# Computed mean nearest-neighbour distance, elastic constant C44 and elastic constant C11 of crystals that contain tantalum

I ran PET-OMAD-S calculations in UPET for 9 crystals that contain tantalum, and the table collects the resulting mean nearest-neighbour distance, elastic constant C44 and elastic constant C11. The mean atomic mass column comes from the chemical formula alone, not from the calculations.

| crystal | mean atomic mass (u) | mean nearest-neighbour distance (Å) | C44 (GPa) | C11 (GPa) |
|---|---|---|---|---|
| Ti3Ta2 (P3m1) | 101 | 2.875 | 24.49 | 176.35 |
| TaGaCu2 (Heusler) | 94 | 2.606 | 36.76 | 148.33 |
| Ta3In5 (Im-3m) | 140 | 2.948 | 63.75 | 63.10 |
| Ta2ZnMo (Heusler) | 131 | 2.755 | 76.58 | 195.52 |
| TaAl3 (I4/mmm) | 65 | 2.708 | 87.23 | 209.32 |
| TaMoCN (R3m) | 76 | 2.130 | 111.23 | 467.78 |
| TaAgPtRu (F-43m) | 146 | 2.720 | 118.22 | 199.37 |
| ZrTaV2N4 (R-3m) | 54 | 2.116 | 182.23 | 404.71 |
| Ta3NbV2N6 (P321) | 68 | 2.052 | 189.09 | 476.71 |

Looking at the elastic constant C11, the range runs from 63.10 GPa for Ta3In5 up to 476.71 GPa for Ta3NbV2N6. In most cases, a crystal whose elastic constant C44 is higher also has an elastic constant C11 that is higher. An example that does not fit is Ta3In5 against Ti3Ta2: 63.75 GPa against 24.49 GPa in elastic constant C44, but 63.10 GPa against 176.35 GPa in elastic constant C11, so the elastic constant C11 of Ta3In5 is lower.